For 15 crystals that contain cadmium, the Poisson's ratio, transverse speed of sound and elastic constant C12 listed here were obtained from calculations with LDA, carried out in GPAW 26.7.0.

```
crystal      structure  Poisson's ratio  transverse speed of sound (km/s)  C12 (GPa)
Mg3CdO4          Pm-3m            0.261                              4.35        111
Al2CdSe4           I-4            0.273                              2.16         27
Be2CdS3          I-4m2            0.296                              3.34         38
ScCd         CsCl type            0.312                              2.38         75
ZnCdTe2          P-4m2            0.326                              1.82         27
BeCd2Te2S        I-4m2            0.327                              2.02         30
Zn2CdS3          I-4m2            0.337                              2.51         43
ZnCdSe2          P-4m2            0.344                              1.98         36
ZnCdSeS           P3m1            0.346                              2.08         51
CdTe       zinc blende            0.349                              1.61         41
HgCdTe2          P-4m2            0.353                              1.46         28
CdS        zinc blende            0.375                              1.93         62
CdHgS2           P-4m2            0.382                              1.64         45
CdHg2S3          I-4m2            0.385                              1.56         45
ZnCdO2           P-4m2            0.413                              1.97         90
```

The values of transverse speed of sound lie between 1.46 km/s, found for HgCdTe2, and 4.35 km/s, found for Mg3CdO4. In general, a higher Poisson's ratio is accompanied by a lower transverse speed of sound, though the relation is not strict. The tendency does not hold for ZnCdSeS and ZnCdTe2. With a Poisson's ratio of 0.346, ZnCdSeS lies above ZnCdTe2 at 0.326, yet the transverse speed of sound of ZnCdSeS is higher, with 2.08 km/s against 1.82 km/s. A mean transverse speed of sound of 1.55 km/s is found for the 3 crystals that contain mercury, and one of 2.35 km/s for all other crystals in the table.